Calculated here with PBE in VASP 6.6.1: mean nearest-neighbour distance, band gap and density of 12 crystals of space group R-3, one row per crystal. Expect the PBE band gaps to be on the small side compared with measurement.

| crystal | mean nearest-neighbour distance (Å) | band gap (eV) | density (g/cm³) |
|---|---|---|---|
| PdPt3Sb8 | 2.7107 | 0.000 | 9.8 |
| WTeSe6 | 2.5741 | 0.000 | 6.4 |
| La6LuYO12 | 2.3033 | 3.884 | 6.1 |
| In2O3 | 2.1505 | 1.021 | 6.6 |
| LaTaSn2O6 | 2.1243 | 2.470 | 6.9 |
| Na2HfWO6 | 2.0494 | 2.378 | 6.8 |
| Sc2AlGaO6 | 1.9638 | 4.611 | 4.4 |
| TiFeO3 | 1.9348 | 0.000 | 4.8 |
| AlGa3O6 | 1.9239 | 2.997 | 5.6 |
| LiAsO3 | 1.8866 | 3.391 | 4.3 |
| Na2PtO6 | 1.7328 | 0.931 | 5.3 |
| MgSnB2O6 | 1.5330 | 3.585 | 4.4 |

- Of all entries, PdPt3Sb8 comes out with the highest density (9.8 g/cm³) and LiAsO3 with the lowest density (4.3 g/cm³).
- There is a general tendency for a larger mean nearest-neighbour distance to come with a higher density.
- An exception is WTeSe6 against LaTaSn2O6. Its mean nearest-neighbour distance is larger (2.5741 Å against 2.1243 Å), yet its density is lower (6.4 g/cm³ against 6.9 g/cm³).